# Debye temperature, effective hole mass and Grüneisen parameter for a set of crystals of two elements

Listed below are 13 crystals of two elements together with their Debye temperature, effective hole mass and Grüneisen parameter, as calculated in VASP 6.6.1 at the PBEsol level.

| crystal | structure | elastic Debye temperature (K) | hole mass (mₑ) | Grüneisen parameter at 300 K |
|---|---|---|---|---|
| In2S3 | Cc | 197 | 0.595 | 0.347 |
| Si7Ge | Amm2 | 567 | 0.203 | 0.436 |
| AlP | zinc blende | 535 | 0.346 | 0.441 |
| GeS2 | I-42d | 242 | 0.577 | 0.484 |
| Si3Ge | R3m | 522 | 0.197 | 0.563 |
| GaP | wurtzite | 432 | 0.257 | 0.672 |
| ZnS | wurtzite | 352 | 0.427 | 0.787 |
| BeS | wurtzite | 708 | 0.572 | 0.795 |
| RuS2 | Pa-3 | 619 | 0.898 | 1.495 |
| LiO | P6_3/mmc | 783 | 2.781 | 1.498 |
| Li3N | P6_3/mmc | 860 | 1.150 | 1.548 |
| RbCl | rock salt | 174 | 1.636 | 1.603 |
| HgF2 | fluorite | 184 | 2.461 | 2.470 |

For the effective hole mass, the extremes are LiO (2.781 mₑ) and Si3Ge (0.197 mₑ), the former being the largest and the latter the smallest. As a general trend, a crystal with a larger Grüneisen parameter tends to have a larger effective hole mass too. The trend does not hold for GaP and In2S3. Although the Grüneisen parameter of GaP is larger (0.672 against 0.347), its effective hole mass of 0.257 mₑ is smaller than the 0.595 mₑ of In2S3. Of the crystals in the table, 3 contain germanium. Their effective hole mass averages 0.326 mₑ, against 1.112 mₑ for the others. With Grüneisen parameters of 1.495 and 1.498, RuS2 and LiO are close in this respect, yet the effective hole mass is 0.898 mₑ for the one and 2.781 mₑ for the other.